The following table covers 13 crystals that contain gold and gives their mean nearest-neighbour distance and formation energy as calculated with LDA in GPAW.

| crystal | mean nearest-neighbour distance (Å) | formation energy (eV/atom) |
|---|---|---|
| Cu4AgAuSn4 (Pm) | 2.594 | 0.0101 |
| AgAu2Sn (P-6m2) | 2.754 | -0.0072 |
| AgAu (WC type) | 2.850 | -0.0335 |
| InAu2Sn (P3m1) | 2.724 | -0.0531 |
| Au2HgSiSe4 (I-42m) | 2.414 | -0.1096 |
| AuPd2Bi (Heusler) | 2.822 | -0.2017 |
| Mg2Cu3Au (R-3m) | 2.597 | -0.2522 |
| YInAg3Au (R3m) | 2.849 | -0.3679 |
| Ca2AgAu (Heusler) | 3.070 | -0.5747 |
| RbAuTe (P6_3/mmc) | 3.010 | -0.6635 |
| Lu2Au2GeSn (P3m1) | 2.739 | -0.8174 |
| LuAuSn (P6_3mc) | 2.785 | -0.8306 |
| LuAuGe (P6_3mc) | 2.686 | -0.8443 |

Ca2AgAu has the largest mean nearest-neighbour distance in the table, at 3.070 Å, and Au2HgSiSe4 the smallest, at 2.414 Å. We see no clear trend linking the formation energy to the mean nearest-neighbour distance in these data.